Calculated minimum direct gap and bulk modulus of crystals that contain indium

The table below lists the minimum direct gap and bulk modulus of 9 crystals that contain indium, all of which were calculated with r2SCAN+rVV10 in the unnamed code.

| crystal | structure | minimum direct gap (eV) | bulk modulus (GPa) |
|---|---|---|---|
| GaIn3Se3S | P3m1 | 0.9 | 29 |
| GaIn3Se3S | Pm | 0.9 | 29 |
| In6SbAs2P3 | P31m | 0.3 | 62 |
| GaInAs2 | R3m | 0.2 | 65 |
| GaInAs2 | Amm2 | 0.4 | 66 |
| GaInP2 | P3m1 | 1.1 | 77 |
| InBO3 | R-3c | 4.1 | 179 |
| In2O3 | Pbcn | 1.6 | 188 |
| YGaInN3 | P3m1 | 1.9 | 191 |

On the whole, the bulk modulus is higher where the minimum direct gap is larger, even if not every pair of crystals follows this pattern. Not all crystals follow the trend, as GaIn3Se3S (P3m1) and GaInAs2 (R3m) show. The minimum direct gap is larger for GaIn3Se3S (P3m1) (0.9 eV versus 0.2 eV), but the bulk modulus of GaIn3Se3S (P3m1), 29 GPa, is lower than that of GaInAs2 (R3m), 65 GPa.